The table below lists the formation energy and volume per atom of 15 crystals of space group P2_1, calculated with PBE in VASP. The column for mean atomic mass follows from each formula and is not an output of the calculations.

| crystal | mean atomic mass (u) | formation energy (eV/atom) | volume per atom (Å³) |
|---|---|---|---|
| ZnTl2I4 | 140.2 | -0.76 | 43.3 |
| ZnTl2Br4 | 113.4 | -0.99 | 36.6 |
| InNiCuSb | 89.7 | -0.05 | 18.0 |
| ZnTl2Cl4 | 88.0 | -1.13 | 32.3 |
| Hf2AsClO2 | 83.2 | -2.24 | 16.2 |
| Er2MnS4 | 74.0 | -1.89 | 21.1 |
| CoNiGe6As6 | 71.6 | -0.10 | 19.4 |
| Si3Ge3Sn2 | 67.4 | 0.09 | 25.2 |
| Zr2TeSO2 | 62.4 | -2.22 | 17.4 |
| HfMoO4 | 56.4 | -2.57 | 11.1 |
| NiPdSi2 | 55.3 | -0.34 | 13.1 |
| Co2SiGe | 54.6 | -0.38 | 11.7 |
| ScTaO4 | 48.3 | -3.16 | 11.2 |
| WMoO6 | 47.0 | -2.06 | 14.4 |
| YAlBN3 | 28.1 | -1.20 | 10.4 |

Mean atomic mass and volume per atom tend to rise together here, with some exceptions. One exception: HfMoO4 has the higher mean atomic mass (56.4 u against 47.0 u for WMoO6), yet its volume per atom (11.1 Å³) is smaller than that of WMoO6 (14.4 Å³). Another departure from the trend involves InNiCuSb and Si3Ge3Sn2. Although the mean atomic mass of InNiCuSb is higher (89.7 u versus 67.4 u), its volume per atom of 18.0 Å³ is smaller than the value of 25.2 Å³ for Si3Ge3Sn2. Of all entries, ZnTl2I4 has the largest volume per atom at 43.3 Å³, while YAlBN3 has the smallest at 10.4 Å³. Close in mean atomic mass (89.7 u vs. 88.0 u), InNiCuSb and ZnTl2Cl4 still differ clearly in volume per atom: 18.0 Å³ against 32.3 Å³. Volume per atom increases at every step of the series ZnTl2Cl4 32.3 Å³, ZnTl2Br4 36.6 Å³, ZnTl2I4 43.3 Å³, where a single element moves down its group.